# Calculated density and bulk modulus of crystals that contain carbon

Calculations with PBEsol, carried out in the unnamed code, provide the density and bulk modulus of the 10 crystals that contain carbon listed below.

| crystal | density (g/cm³) | bulk modulus (GPa) |
|---|---|---|
| Si4GeC5 (I-4) | 3.827 | 214.38 |
| V3MoC2 (P-3m1) | 6.852 | 247.27 |
| LiTiCo6C2 (P4/mmm) | 7.137 | 224.84 |
| HfV3CN3 (P4mm) | 8.451 | 286.43 |
| VTl2CS (P-6m2) | 8.634 | 80.03 |
| Nb4Ru2CN (P-3m1) | 9.247 | 261.79 |
| TaVC2 (P4/mmm) | 10.624 | 328.51 |
| HfVWC3 (P3m1) | 12.023 | 313.30 |
| ZrTa3C4 (Pm-3m) | 12.517 | 317.56 |
| Ta3NbC4 (I4/mmm) | 12.951 | 339.55 |

The highest density in the table belongs to Ta3NbC4 (12.951 g/cm³). The lowest belongs to Si4GeC5 (3.827 g/cm³). As a rule, though not without exceptions, the crystals with the higher density are also those with the higher bulk modulus. The tendency is not followed by VTl2CS and V3MoC2. Here VTl2CS has the higher density, 8.634 g/cm³ compared with 6.852 g/cm³, while its bulk modulus of 80.03 GPa is lower than the value of 247.27 GPa for V3MoC2. A mean density of 12.031 g/cm³ is obtained for the 3 crystals that contain tantalum, against 8.024 g/cm³ for all others.